**Calculated maximum atomic spin moment and maximum gap near the Fermi level for point defects in crystals that contain calcium**

The table below lists the maximum atomic spin moment and maximum gap near the Fermi level of 9 point defects in crystals that contain calcium, all calculated with LDA in SIESTA 5.4.2. Structures: relaxed earlier with r2SCAN, then used as they were.

\begin{tabular}{lrrrr}
\hline
crystal & crystal structure & defect & max. spin moment of an atom (μB) & max. gap near the Fermi level (eV) \\
\hline
SrCa2F6 & I4/mmm & Sr vacancy, cell of 35 atoms & 0.194 & 6.74 \\
CaF2 & fluorite & Te-doped, cell of 24 atoms & 1.214 & 3.11 \\
Ca3WO6 & P2\_1/c & 8.33\% Cl & 0.526 & 2.82 \\
CaO2 & C2/c & Na-doped, cell of 54 atoms & 0.103 & 2.70 \\
CaGa2O4 & spinel & Na-doped, cell of 28 atoms & 0.183 & 2.67 \\
Ba2CaWO6 & I4/m & Ba vacancy, cell of 29 atoms & 0.411 & 2.62 \\
CaO & rock salt & As-doped, cell of 32 atoms & 0.499 & 2.15 \\
SrCaTi2O6 & I-42m & Ti vacancy, cell of 39 atoms & 0.424 & 1.96 \\
CaSeO4 & I4\_1/a & Se vacancy, cell of 23 atoms & 0.537 & 1.45 \\
\hline
\end{tabular}

Maximum gap near the Fermi level and maximum atomic spin moment show no clear connection in this set of crystals.